# Notes on crystals of space group P-6m2: minimum optical phonon frequency, maximum zone-centre phonon frequency without LO shift and elastic constant C44

Calculations with PET-OMat-S in UPET 0.3.1 give the minimum optical phonon frequency, maximum zone-centre phonon frequency without LO shift and elastic constant C44 of 12 crystals of space group P-6m2. The table collects the results. The mean atomic mass is not a result of the calculations. It follows directly from the formula.

| crystal | min. optical phonon at Γ (cm⁻¹) | max. phonon at Γ, no LO shift (cm⁻¹) | mean atomic mass (u) | C44 (GPa) |
|---|---|---|---|---|
| Ti2BrN | 173.51 | 426 | 47 | 82 |
| TaNbCo12Mo2 | 101.44 | 290 | 73 | 103 |
| Co3Pd | 90.45 | 279 | 71 | 70 |
| TaWB4 | 87.68 | 896 | 68 | 223 |
| Hf6GaSn | 50.58 | 162 | 157 | 52 |
| Rb3BrCl2 | 37.73 | 148 | 68 | 7 |
| Al5Co3Rh2 | 31.38 | 300 | 52 | 16 |
| VIn2CS | 23.78 | 535 | 65 | 9 |
| LaGePb | 12.49 | 152 | 140 | 18 |
| Ni2Cu3Ag3 | −54.32 | 266 | 79 | 20 |
| KSnAsCl2 | −167.37 | 211 | 61 | 6 |
| Al6CuPt | −197.35 | 354 | 53 | 12 |

Among these crystals, the elastic constant C44 of TaWB4 is highest, namely 223 GPa. That of KSnAsCl2 is lowest, namely 6 GPa. A trend is visible. Crystals with a higher minimum optical phonon frequency mostly show a higher elastic constant C44. Rb3BrCl2 is an exception. Its minimum optical phonon frequency is higher than that of Ni2Cu3Ag3 (37.73 cm⁻¹ against −54.32 cm⁻¹). Yet its elastic constant C44, 7 GPa, is lower than that of Ni2Cu3Ag3, 20 GPa. Ti2BrN and TaWB4 also run against the tendency. With 173.51 cm⁻¹, the minimum optical phonon frequency of Ti2BrN is higher than the 87.68 cm⁻¹ of TaWB4. The elastic constant C44 of Ti2BrN, at 82 GPa, is lower than that of TaWB4, at 223 GPa.

The table reports imaginary phonon frequencies as negative numbers. A structure with an imaginary frequency is not stable in this form.